The table below lists the mean nearest-neighbour distance, band gap and minimum optical phonon frequency of 9 crystals of space group R3, all of which were calculated with PBEsol in VASP 6.6.1.

| crystal | mean nearest-neighbour distance (Å) | band gap (eV) | min. optical phonon at Γ (cm⁻¹) |
|---|---|---|---|
| TiZnBi2O6 | 2.0168 | 2.7 | 90 |
| Mg2SiGeO6 | 1.8533 | 4.7 | 242 |
| Co3IrSi4 | 2.3259 | 0.0 | 148 |
| Hf3Sn3N8 | 2.0392 | 1.1 | 58 |
| Li2ZnCdF6 | 1.9740 | 3.8 | 119 |
| NaLiHfMoO6 | 1.9739 | 2.2 | 119 |
| ScAlGa2S6 | 2.3935 | 1.4 | 80 |
| Co4Si3Ge | 2.3133 | 0.0 | 184 |
| Ag3SCl | 2.5127 | 0.7 | 58 |

The mean nearest-neighbour distance and the band gap appear to be inversely linked, since a larger mean nearest-neighbour distance generally comes with a smaller band gap in this set. An example that breaks the trend is ScAlGa2S6, whose mean nearest-neighbour distance of 2.3935 Å is larger than the 2.3133 Å of Co4Si3Ge, but whose band gap of 1.4 eV is larger than the 0.0 eV of Co4Si3Ge.